Entries: 13 films that contain copper. Columns: work function and surface energy, as calculated with PBE in Quantum ESPRESSO 7.5.

```
crystal         crystal structure    film  work function (eV)  surface energy (J/m²)
Hf2Cu(001)                 I4/mmm  22.3 Å               3.943                   2.56
TiCu(100)                  P4/nmm   9.4 Å               3.627                   2.02
NiCu2(100)                   C2/m   7.6 Å               4.373                   1.99
VAlCoCu(110)                 P4mm   7.8 Å               4.600                   1.79
NiCu3(110)                   Pmmm   4.2 Å               4.924                   1.49
CoCuSiGe(010)              Pmn2_1   5.6 Å               4.815                   1.38
AlCu5(001)                   P2/m  19.0 Å               4.892                   1.36
ZnNiCuPt(110)                Pmm2   6.5 Å               4.997                   1.33
Al3Cu2(10-11)                R-3m   4.9 Å               4.244                   1.06
Al3InCu2(110)                Fmm2   4.4 Å               4.306                   0.88
Zn3CuAg(11-20)               P3m1   6.4 Å               4.229                   0.81
MgCuAs(001)                P4/nmm  19.0 Å               3.275                   0.55
CuAuSn8(010)                 C222  11.7 Å               4.011                   0.32
```

The surface energy spans 0.32 J/m² (CuAuSn8(010)) to 2.56 J/m² (Hf2Cu(001)). No clear link between the work function and the surface energy is visible here. The work function of Hf2Cu(001) is 3.943 eV, that of CuAuSn8(010) is 4.011 eV, nearly the same. The surface energy is 2.56 J/m² for Hf2Cu(001) but 0.32 J/m² for CuAuSn8(010).